## Computed band gaps of crystals that contain barium

For 14 crystals that contain barium, the band gaps given here were computed at the PBEsol level using FLEUR MaX-R8.1. The crystal structures used here had previously been relaxed with LDA. Of the quantities listed, the mean atomic mass is the one determined by the formula and not by the calculations.

| crystal | structure | band gap (eV) | mean atomic mass (u) |
|---|---|---|---|
| BaSrPt2As2 | P-3m1 | 0.0 | 127.49 |
| BaPb3 | R-3m | 0.0 | 189.73 |
| BaGd | CsCl type | 0.0 | 147.29 |
| BaCuSeF | P4/nmm | 1.3 | 74.71 |
| Ba2GaInO4F2 | I4/mmm | 1.5 | 56.12 |
| Ba2ZrPbO6 | P4/mmm | 1.8 | 66.91 |
| BaSrTi2O6 | P4/mmm | 1.9 | 41.67 |
| BaSrO2 | Imma | 2.0 | 64.24 |
| Ba2HfTiO6 | P4/mmm | 2.4 | 59.70 |
| Ba2ZrTiO6 | Fm-3m | 2.4 | 50.97 |
| BaSrO2 | R-3m | 2.4 | 64.24 |
| Ba2HfTiO6 | P4mm | 2.5 | 59.70 |
| BaSrHfTiO6 | Pmm2 | 2.6 | 54.73 |
| BaZr2PbO6 | Cm | 3.5 | 62.30 |

The 10 crystals that contain oxygen have a mean band gap of 2.3 eV, compared with 0.3 eV for the others. The band gaps and mean atomic masses broadly run against each other: where the band gap is larger, the mean atomic mass is mostly lower. One departure concerns BaZr2PbO6 and BaSrTi2O6. The band gap is 3.5 eV for BaZr2PbO6 and 1.9 eV for BaSrTi2O6, while the mean atomic mass is 62.30 u and 41.67 u respectively, so the mean atomic mass of BaZr2PbO6 is higher despite the larger band gap.